Substitution energy and maximum gap near the Fermi level for a set of point defects in crystals that contain indium

Below are substitution energy and maximum gap near the Fermi level for 13 point defects in crystals that contain indium, as obtained from calculations with r2SCAN in GPAW 26.7.0.

| crystal | crystal structure | defect | substitution energy (eV) | max. gap near the Fermi level (eV) |
|---|---|---|---|---|
| AlIn2Sb3 | I-4m2 | Pb-doped, cell of 30 atoms | 1.081 | 0.23 |
| InAs | zinc blende | Ru-doped, cell of 32 atoms | 2.176 | 0.32 |
| AlIn2N3 | P3m1 | Ge-doped, cell of 24 atoms | 3.277 | 0.33 |
| CuInS2 | I-42d | Ge-doped, cell of 32 atoms | 2.704 | 0.50 |
| AlIn3N4 | P-43m | Cd-doped, cell of 32 atoms | 5.120 | 0.53 |
| In2AsP | R3m | Zn-doped, cell of 28 atoms | 0.729 | 0.54 |
| InAgS2 | I-42d | Zn-doped, cell of 32 atoms | -0.147 | 0.72 |
| InI | Cmcm | Cd-doped, cell of 28 atoms | 0.925 | 0.78 |
| Al3In2As3P2 | R3m | S-doped, cell of 30 atoms | 0.522 | 0.80 |
| AlInAs2 | P-4m2 | Sn-doped, cell of 32 atoms | 1.929 | 0.86 |
| Al3InSb2AsP | Pmm2 | Te-doped, cell of 32 atoms | 1.060 | 0.90 |
| InP | zinc blende | Hf-doped, cell of 32 atoms | 0.256 | 1.29 |
| In2O3 | R-3c | Lu-doped, cell of 30 atoms | -4.832 | 1.96 |

Substitution energy and maximum gap near the Fermi level tend to move in opposite directions here. Crystals with a higher substitution energy mostly show a smaller maximum gap near the Fermi level. The tendency does not hold for Cd-doped AlIn3N4 compared with Pb-doped AlIn2Sb3. With substitution energy values of 5.120 eV and 1.081 eV, their maximum gaps near the Fermi level are 0.53 eV and 0.23 eV, so the maximum gap near the Fermi level of Cd-doped AlIn3N4 is larger. Lu-doped In2O3 has the largest maximum gap near the Fermi level, at 1.96 eV. Pb-doped AlIn2Sb3 has the smallest, at 0.23 eV.

The defects are neutral, and their energies refer to atoms exchanged with the pure elements.